Here you'll find 9 films that contain titanium. For each, the density of states near the Fermi level, surface energy and work function were calculated with PBEsol in GPAW 26.7.0.

```
crystal          crystal structure    film  DOS within 0.2 eV of the Fermi level (states/eV per atom)  surface energy (J/m²)  work function (eV)
TiAg3(111)              Cu3Au type   7.1 Å                                                        1.3                   1.11                4.31
Ti2CoPtSi2(010)             P2_1/m   7.4 Å                                                        0.9                   2.73                4.61
TiTaSi2(010)                 P-6m2   8.7 Å                                                        0.7                   2.13                3.62
TiRu(110)                CsCl type  10.8 Å                                                        0.7                   2.83                4.59
Ti2S2O(11-20)                P-6m2   6.7 Å                                                        0.6                   1.09                4.29
TiPtSi2(010)                Pmn2_1  16.4 Å                                                        0.5                   1.82                4.15
HfTiSi2(010)                Pmn2_1  19.9 Å                                                        0.5                   2.85                2.85
Ti4NbN5(001)                  Immm  15.0 Å                                                        0.4                   2.85                3.10
TiC(110)                 rock salt   6.1 Å                                                        0.2                   3.87                3.66
```

On the whole, a higher density of states near the Fermi level goes along with a larger work function in this table. Not every pair fits. The density of states near the Fermi level of HfTiSi2(010) is higher than that of TiC(110) (0.5 states/eV per atom against 0.2 states/eV per atom), and still the work function of HfTiSi2(010) is smaller (2.85 eV against 3.66 eV). At 1.3 states/eV per atom, the density of states near the Fermi level of TiAg3(111) is the highest density of states near the Fermi level here. The lowest density of states near the Fermi level is that of TiC(110), at 0.2 states/eV per atom.